The table below holds the mean nearest-neighbour distance and minimum direct gap of 9 crystals that contain sodium, obtained from rSCAN calculations performed in GPAW.

| crystal | structure | mean nearest-neighbour distance (Å) | minimum direct gap (eV) |
|---|---|---|---|
| NaLi7O4 | P-43m | 2.0288 | 5.2 |
| NaScF4 | R-3m | 2.1186 | 6.9 |
| NaH | rock salt | 2.3972 | 5.2 |
| NaInSe2 | R-3m | 2.8325 | 1.7 |
| NaSbSe2 | R-3m | 2.9252 | 1.2 |
| NaBr | rock salt | 2.9722 | 4.9 |
| Na3Sb | P6_3/mmc | 3.1270 | 0.8 |
| Na2Te | antifluorite | 3.1596 | 2.5 |
| KNa2Sb | Heusler | 3.3430 | 1.3 |

With 3.3430 Å, KNa2Sb shows the largest mean nearest-neighbour distance. NaLi7O4 shows the smallest, with 2.0288 Å. A larger mean nearest-neighbour distance mostly goes with a smaller minimum direct gap. Compared with NaSbSe2, Na2Te has a larger mean nearest-neighbour distance, 3.1596 Å against 2.9252 Å, and nevertheless a larger minimum direct gap, 2.5 eV against 1.2 eV. NaSbSe2 and NaBr have nearly the same mean nearest-neighbour distance (2.9252 Å and 2.9722 Å) but clearly different minimum direct gaps (1.2 eV and 4.9 eV).